Table of mean nearest-neighbour distance and surface energy for films with (001) faces

Listed below are the calculated mean nearest-neighbour distance and surface energy of 7 films with (001) faces. All values come from rigid-ion Morse calculations carried out in LAMMPS 22 Jul 2025.

```
crystal       crystal structure    film  mean nearest-neighbour distance (Å)  surface energy (J/m²)
BaGeO3(001)          P2_12_12_1  12.8 Å                                 1.89                    0.5
Ba2MnO3(001)               C2/c   6.3 Å                                 2.25                    0.9
MgGeO3(001)                C2/m  17.2 Å                                 1.77                    1.3
MgTi2O5(001)               Cmcm  15.0 Å                                 1.86                    1.4
Al4GeO8(001)               C2/m  15.2 Å                                 1.75                    2.4
SnO2(001)                rutile   9.7 Å                                 1.98                    2.5
ZrO2(001)                P2_1/c   8.0 Å                                 2.05                    2.5
```

In this set of crystals, the mean nearest-neighbour distance does not follow the surface energy in any recognizable way.